# Calculated transverse speed of sound, Poisson's ratio, elastic constant C44 and heat capacity at 300 K for crystals of space group I4/mmm

For 12 crystals of space group I4/mmm, the transverse speed of sound, Poisson's ratio, elastic constant C44 and heat capacity at 300 K were calculated with PET-OMAD-S in UPET, and the results are collected below.

```
crystal   transverse speed of sound (km/s)  Poisson's ratio  C44 (GPa)  isobaric heat capacity at 300 K (J/(K·mol of atoms))
Ti2VCN2                                5.6           0.2350      143.3                                                    18
Sc3GaN4                                5.4           0.2056      159.6                                                    20
V2Al                                   3.4           0.3139       83.8                                                    23
HfTa2C3                                3.4           0.2567      119.9                                                    19
V2In                                   3.0           0.2841       88.1                                                    24
NbMo2                                  2.8           0.3417       64.4                                                    23
LaNi2B2C                               2.7           0.3544       28.0                                                    20
Ca2Sb                                  2.7           0.2014       23.4                                                    25
Al3Cu                                  2.6           0.3612       21.7                                                    24
CaNi2Ge2                               2.4           0.3229       45.3                                                    24
Ti2Ag                                  2.2           0.3619       65.8                                                    24
TiW2                                   2.1           0.3575       63.3                                                    24
```

The elastic constant C44 ranges from 21.7 GPa for Al3Cu up to 159.6 GPa for Sc3GaN4. Crystals with a higher transverse speed of sound tend to have a higher elastic constant C44 as well. LaNi2B2C and Ti2Ag provide a counterexample. The transverse speed of sound of LaNi2B2C is higher (2.7 km/s against 2.2 km/s), but the elastic constant C44 of LaNi2B2C is lower (28.0 GPa against 65.8 GPa).